We calculate the elastic constant C11, elastic constant C12 and band gap of 10 crystals of space group Fm-3m that contain silver. We use PBEsol and run the calculations in GPAW. The table below shows the results.

| crystal | C11 (GPa) | C12 (GPa) | band gap (eV) |
|---|---|---|---|
| Cs2GaAgF6 | 69.7 | 43.6 | 2.4 |
| Cs2InAgF6 | 69.7 | 40.0 | 1.9 |
| Cs2AgBiBr6 | 46.0 | 17.1 | 1.1 |
| Cs2InAgCl6 | 51.5 | 23.7 | 0.8 |
| K2InAgCl6 | 57.0 | 22.3 | 0.7 |
| Cs2AgAsBr6 | 50.6 | 19.1 | 0.6 |
| LaAg3 | 79.0 | 74.6 | 0.0 |
| LiAg7 | 130.4 | 90.9 | 0.0 |
| Cs2InAgBr6 | 46.3 | 20.1 | 0.0 |
| Li3Ag | 30.1 | 27.5 | 0.0 |

Replace one element by the next one down its group: Cs2InAgF6 1.9 eV, Cs2InAgCl6 0.8 eV, Cs2InAgBr6 0.0 eV. The band gap decreases at each step. The band gap neither rises nor falls in any clear way with the elastic constant C12 here. Group the crystals. Those that contain caesium (6 of them) average 1.1 eV in band gap. The remaining ones average 0.2 eV.

As a rule, PBEsol underestimates band gaps compared with measurement.